Elastic constant C44, elastic constant C13 and volume per atom of crystals of space group P6/mmm that contain iron

For 11 crystals of space group P6/mmm that contain iron, the elastic constant C44, elastic constant C13 and volume per atom were calculated with PET-OMat-S in UPET, and the results are collected in the table.

```json
[
  {"crystal": "LaFe3Sn2", "C44 (GPa)": 44.43, "C13 (GPa)": 30.56, "volume per atom (Å³)": 19.2},
  {"crystal": "FeNiSn2", "C44 (GPa)": 47.86, "C13 (GPa)": 52.17, "volume per atom (Å³)": 17.8},
  {"crystal": "LaFe5", "C44 (GPa)": 52.13, "C13 (GPa)": 69.71, "volume per atom (Å³)": 15.4},
  {"crystal": "Fe3Ge2Pb", "C44 (GPa)": 56.52, "C13 (GPa)": 36.82, "volume per atom (Å³)": 15.9},
  {"crystal": "FeNiGe2", "C44 (GPa)": 60.25, "C13 (GPa)": 60.77, "volume per atom (Å³)": 14.4},
  {"crystal": "FeB2", "C44 (GPa)": 66.14, "C13 (GPa)": 93.83, "volume per atom (Å³)": 7.3},
  {"crystal": "LaFe3Si2", "C44 (GPa)": 86.17, "C13 (GPa)": 92.32, "volume per atom (Å³)": 14.8},
  {"crystal": "HfFe6Si6", "C44 (GPa)": 104.30, "C13 (GPa)": 87.03, "volume per atom (Å³)": 12.3},
  {"crystal": "ZrFe6Si6", "C44 (GPa)": 105.12, "C13 (GPa)": 97.33, "volume per atom (Å³)": 12.3},
  {"crystal": "TiFe6Si6", "C44 (GPa)": 113.80, "C13 (GPa)": 93.03, "volume per atom (Å³)": 12.0},
  {"crystal": "TaFe6Si6", "C44 (GPa)": 123.75, "C13 (GPa)": 102.39, "volume per atom (Å³)": 12.0}
]
```

Crystals with a higher elastic constant C13 tend to have a smaller volume per atom. One counterexample is ZrFe6Si6, whose elastic constant C13 of 97.33 GPa is higher than that of TiFe6Si6 (93.03 GPa), although its volume per atom, 12.3 Å³, is larger than the 12.0 Å³ of TiFe6Si6. The elastic constant C13 does not settle the volume per atom, as FeB2 and LaFe3Si2 show. Their elastic constant C13 is close (93.83 GPa against 92.32 GPa), while their volume per atom is 7.3 Å³ against 14.8 Å³.